Computed values of minimum optical phonon frequency, elastic constant C12, elastic constant C33 and mean nearest-neighbour distance for crystals that contain silver

The table below lists the minimum optical phonon frequency, elastic constant C12, elastic constant C33 and mean nearest-neighbour distance of 10 crystals that contain silver, all of which were calculated with PET-OMat-S in UPET.

```
crystal,structure,min. optical phonon at Γ (cm⁻¹),C12 (GPa),C33 (GPa),mean nearest-neighbour distance (Å)
In2NiAg,Heusler,78.80,63.41,94,2.865
HfTiAg3,P4mm,50.93,118.24,167,2.859
AgAu2Sn,P-6m2,69.37,73.28,137,2.802
Li5AlAgSn,R3m,96.75,19.98,87,2.756
InAgSeS,R3m,62.28,47.60,88,2.755
NiAg,I4_1/amd,128.06,146.79,174,2.704
Zn5AlAgSn,R3m,37.85,63.29,80,2.665
CuAgAuSn,P3m1,84.44,80.97,141,2.636
Ni2Cu3Ag3,P-6m2,-54.32,131.60,207,2.469
NaAgB2C2,P-3m1,-66.08,100.59,186,1.978
```

There is a tendency in the table for a higher elastic constant C12 to go together with a higher elastic constant C33, even if not every crystal fits it. HfTiAg3 does not follow this trend, however: its elastic constant C12 is higher than that of NaAgB2C2 (118.24 GPa against 100.59 GPa), yet its elastic constant C33, 167 GPa, is lower than the 186 GPa of NaAgB2C2.

One thing to keep in mind when reading the table is that negative frequencies are really imaginary ones, so a structure that has them is not stable as it stands.